Each row is one of 11 films with (110) faces. The columns give the mean nearest-neighbour distance and minimum direct gap. These were calculated in the unnamed plane-wave code with r2SCAN.

```
crystal,crystal structure,film,mean nearest-neighbour distance (Å),minimum direct gap (eV)
Li5Zn7In2P7(110),–,"14 Å, In at the surface",2.48,1.2
ThSiO4(110),I4_1/amd,12.6 Å,1.76,4.8
TiO2(110),C2/m,7.2 Å,1.82,3.4
K2SiF6(110),Fm-3m,8.6 Å,1.93,7.9
InSb(110),zinc blende,13.9 Å,2.83,0.8
CdS(110),zinc blende,14.4 Å,2.51,1.9
LaSO(110),Cmce,8.0 Å,2.20,2.4
SrF2(110),fluorite,8.2 Å,2.43,6.4
Ga2Ag2TeS3(110),–,"8 Å, Te at the surface",2.38,2.1
CdSe(110),zinc blende,6.6 Å,2.60,1.9
NbBiO4(110),Cmc2_1,3.8 Å,1.95,3.6
```

The minimum direct gap and the mean nearest-neighbour distance tend to move in opposite directions. A larger minimum direct gap mostly goes with a smaller mean nearest-neighbour distance. One exception is SrF2(110). It has a larger minimum direct gap than TiO2(110) (6.4 eV against 3.4 eV), but a larger mean nearest-neighbour distance (2.43 Å against 1.82 Å). The largest value of the mean nearest-neighbour distance is 2.83 Å, for InSb(110). The smallest is 1.76 Å, for ThSiO4(110).